### Comparison of minimum direct gap and mean nearest-neighbour distance across crystals that contain germanium

The table below lists the minimum direct gap and mean nearest-neighbour distance of 10 crystals that contain germanium, all calculated with r2SCAN in VASP.

| crystal | structure | minimum direct gap (eV) | mean nearest-neighbour distance (Å) |
|---|---|---|---|
| GeBi2Te3Se | Imm2 | 0.20 | 2.818 |
| SiGe5 | P3m1 | 0.66 | 2.426 |
| Si4Ge3Sn | Pmm2 | 0.62 | 2.425 |
| SiGe3 | P-4m2 | 0.89 | 2.422 |
| Li2GePbS4 | I-42m | 2.71 | 2.382 |
| ZrSi2Ge2C | Imm2 | 0.49 | 2.110 |
| SiGeO4 | I-4m2 | 5.05 | 1.791 |
| SiGeSn2O8 | I-4 | 2.41 | 1.778 |
| Ti2GeO6 | C222 | 4.17 | 1.778 |
| GeSe2O6 | P2_1/c | 4.74 | 1.740 |

Crystals with a larger mean nearest-neighbour distance mostly show a smaller minimum direct gap, with some exceptions. One exception is SiGe5 against ZrSi2Ge2C: SiGe5 has the larger mean nearest-neighbour distance (2.426 Å against 2.110 Å), yet its minimum direct gap is larger, at 0.66 eV compared with 0.49 eV. Si4Ge3Sn and Li2GePbS4 have almost the same mean nearest-neighbour distance (2.425 Å and 2.382 Å), but their minimum direct gap differs clearly: 0.62 eV against 2.71 eV. The mean nearest-neighbour distance ranges from 1.740 Å for GeSe2O6 up to 2.818 Å for GeBi2Te3Se.